### Calculated elastic constant C44, longitudinal speed of sound and band gap of crystals that contain antimony

We calculate the elastic constant C44, longitudinal speed of sound and band gap of 13 crystals that contain antimony with PBEsol in GPAW, and the following table reports the results.

| crystal | structure | C44 (GPa) | longitudinal speed of sound (km/s) | band gap (eV) |
|---|---|---|---|---|
| B4SbAs3 | P-43m | 132.62 | 7.11 | 0.9 |
| CsSbO3 | cubic perovskite | 98.48 | 5.91 | 0.0 |
| VFeSb | half-Heusler | 51.34 | 5.76 | 0.3 |
| Ru3Sb | Cu3Au type | 92.06 | 5.44 | 0.0 |
| LuNiSb | half-Heusler | 61.92 | 4.46 | 0.2 |
| Ga2BSb3 | P3m1 | 34.09 | 4.44 | 0.0 |
| In3SbAsP | P3m1 | 22.15 | 3.99 | 0.0 |
| LaSb | rock salt | 18.14 | 3.93 | 0.0 |
| In4SbAs3 | P-43m | 31.92 | 3.88 | 0.0 |
| KNa2Sb | Heusler | 18.26 | 3.60 | 0.8 |
| In3AuSb2Te2 | P-4m2 | 23.78 | 3.30 | 0.0 |
| Cs2Mg2SbP | P4mm | 11.42 | 3.19 | 0.9 |
| K4BeSb2 | R-3m | 2.66 | 2.97 | 1.1 |

Among these crystals, B4SbAs3 has the highest longitudinal speed of sound, 7.11 km/s, and K4BeSb2 the lowest, 2.97 km/s. A higher elastic constant C44 tends to go with a higher longitudinal speed of sound in this table. One exception concerns In3AuSb2Te2 and LaSb: In3AuSb2Te2 has the higher elastic constant C44, 23.78 GPa compared with 18.14 GPa, but its longitudinal speed of sound, 3.30 km/s, is lower than the 3.93 km/s of LaSb. In4SbAs3 and In3SbAsP form a further exception. In4SbAs3 has the higher elastic constant C44 (31.92 GPa against 22.15 GPa), but its longitudinal speed of sound of 3.88 km/s is lower than the 3.99 km/s of In3SbAsP.